## Computed volume per atom and density for a set of crystals of space group I-4m2

Calculations with MACE-MPA-0 in MACE gave the volume per atom and density of 11 crystals of space group I-4m2, which the table reports. The mean atomic mass follows from the chemical formula and is not a result of the calculations.

```json
[
  {"crystal": "Al5Sb3As2", "volume per atom (Å³)": 27.06, "mean atomic mass (u)": 65.00, "density (g/cm³)": 3.99},
  {"crystal": "YTi2TaO8", "volume per atom (Å³)": 12.74, "mean atomic mass (u)": 41.13, "density (g/cm³)": 5.36},
  {"crystal": "Mg2BiSbN4", "volume per atom (Å³)": 13.00, "mean atomic mass (u)": 54.42, "density (g/cm³)": 6.95},
  {"crystal": "FeCoNi2", "volume per atom (Å³)": 11.22, "mean atomic mass (u)": 58.04, "density (g/cm³)": 8.59},
  {"crystal": "VRuN", "volume per atom (Å³)": 10.83, "mean atomic mass (u)": 55.34, "density (g/cm³)": 8.49},
  {"crystal": "Al2InSb3", "volume per atom (Å³)": 31.82, "mean atomic mass (u)": 89.01, "density (g/cm³)": 4.65},
  {"crystal": "BaCoPtAs2", "volume per atom (Å³)": 21.50, "mean atomic mass (u)": 108.24, "density (g/cm³)": 8.36},
  {"crystal": "Ta2Nb2CN2", "volume per atom (Å³)": 12.07, "mean atomic mass (u)": 83.96, "density (g/cm³)": 11.55},
  {"crystal": "TaFeO4", "volume per atom (Å³)": 12.85, "mean atomic mass (u)": 50.13, "density (g/cm³)": 6.48},
  {"crystal": "Lu2ScInN4", "volume per atom (Å³)": 12.63, "mean atomic mass (u)": 70.72, "density (g/cm³)": 9.30},
  {"crystal": "ErCoAuB2", "volume per atom (Å³)": 12.56, "mean atomic mass (u)": 88.96, "density (g/cm³)": 11.76}
]
```

Across the table, the density mostly decreases as the volume per atom increases. BaCoPtAs2 and YTi2TaO8 depart from this tendency. The volume per atom of BaCoPtAs2 is larger (21.50 Å³ against 12.74 Å³), but its density is higher (8.36 g/cm³ against 5.36 g/cm³). BaCoPtAs2 is denser than YTi2TaO8 because its atoms are heavier on average (108.24 u against 41.13 u). Its larger volume per atom does not offset this. The volume per atom is largest for Al2InSb3, at 31.82 Å³, and smallest for VRuN, at 10.83 Å³.